Calculations with PBEsol in VASP provide the distance to the site's neighbours, change in volume per atom and maximum gap near the Fermi level of the 13 point defects in crystals that contain iodine gathered in the table below.

| crystal | crystal structure | defect | mean distance to neighbours (Å) | change in volume (%) | max. gap near the Fermi level (eV) |
|---|---|---|---|---|---|
| NaIO4 | I4_1/a | Mg-doped, cell of 24 atoms | 2.3000 | -7.7 | 1.96 |
| Cu4I3Cl | P-42m | 16.7% S, −1% biaxial strain in the (001) plane | 2.1845 | -3.9 | 1.00 |
| CuI | zinc blende | S-doped, cell of 32 atoms | 2.1870 | -2.7 | 1.24 |
| TlPbI3 | Cmcm | 5.56% Se | 2.9564 | -1.5 | 1.76 |
| CsRbSnI6 | F-43m | Al-doped, cell of 36 atoms | 2.7454 | -1.5 | 1.36 |
| LiCu3I4 | P-43m | Br-doped, cell of 32 atoms | 2.4843 | -1.3 | 1.57 |
| KI | rock salt | Ag-doped, cell of 32 atoms | 3.3240 | -1.3 | 3.12 |
| GaCuI4 | I-4 | Zn-doped, cell of 30 atoms | 2.6135 | -1.1 | 1.36 |
| CsRbIBr | P4/mmm | 25% Te | 3.6561 | -0.2 | 2.91 |
| NaI | rock salt | Te-doped, cell of 32 atoms | 3.1971 | 0.1 | 2.94 |
| AgI | wurtzite | 12.5% Zn | 2.8354 | 1.0 | 0.94 |
| GdBi2IO4 | P4/mmm | La-doped, cell of 32 atoms | 2.4761 | 1.1 | 1.33 |
| Sr2IN | R-3m | S-doped, cell of 28 atoms | 2.9002 | 2.3 | 1.69 |

The maximum gaps near the Fermi level range from 0.94 eV for AgI with 12.5% Zn up to 3.12 eV for Ag-doped KI. The distance to the site's neighbours broadly follows the maximum gap near the Fermi level, so that crystals whose maximum gap near the Fermi level is larger tend to have a distance to the site's neighbours that is larger too. A departure from this tendency is seen for Mg-doped NaIO4 and AgI with 12.5% Zn. Of the two, Mg-doped NaIO4 has the larger maximum gap near the Fermi level, 1.96 eV compared with 0.94 eV, whereas its distance to the site's neighbours, 2.3000 Å, is smaller than the 2.8354 Å of AgI with 12.5% Zn. Grouping the crystals shows a mean maximum gap near the Fermi level of 1.29 eV for the 4 that contain copper, set against 2.00 eV for all the others.